# Computed values of minimum direct gaps for crystals that contain mercury

Calculations with GLLB-SC in GPAW gave the minimum direct gaps of 8 crystals that contain mercury, which are collected in this table. All crystals were taken in structures that had already been relaxed with r2SCAN. No calculation was needed for the mean atomic mass, which followed from the formula.

| crystal | structure | mean atomic mass (u) | minimum direct gap (eV) |
|---|---|---|---|
| SrHgO2 | R-3m | 80.05 | 5.114 |
| Cd2HgC3N6 | C2/m | 45.46 | 2.666 |
| MgHgS2 | R3m | 72.25 | 1.830 |
| MgHgSe2 | R3m | 95.71 | 0.990 |
| ZnCd2HgSe4 | Pm | 100.83 | 0.847 |
| Cd3HgSe4 | Pm | 106.71 | 0.779 |
| MgHgTe2 | R3m | 120.02 | 0.766 |
| Cd4HgSe5 | P6_3mc | 104.51 | 0.755 |

- In most cases, a higher mean atomic mass went with a smaller minimum direct gap.
- One counterexample was SrHgO2, whose mean atomic mass of 80.05 u was higher than that of Cd2HgC3N6, at 45.46 u. Its minimum direct gap, 5.114 eV, was nevertheless larger than the 2.666 eV found for Cd2HgC3N6.
- The minimum direct gap decreased at every step down the group in the series MgHgS2 1.830 eV, MgHgSe2 0.990 eV, MgHgTe2 0.766 eV.
- A mean minimum direct gap of 0.843 eV was found for the 4 crystals that contain selenium, compared with 2.594 eV for the remaining ones.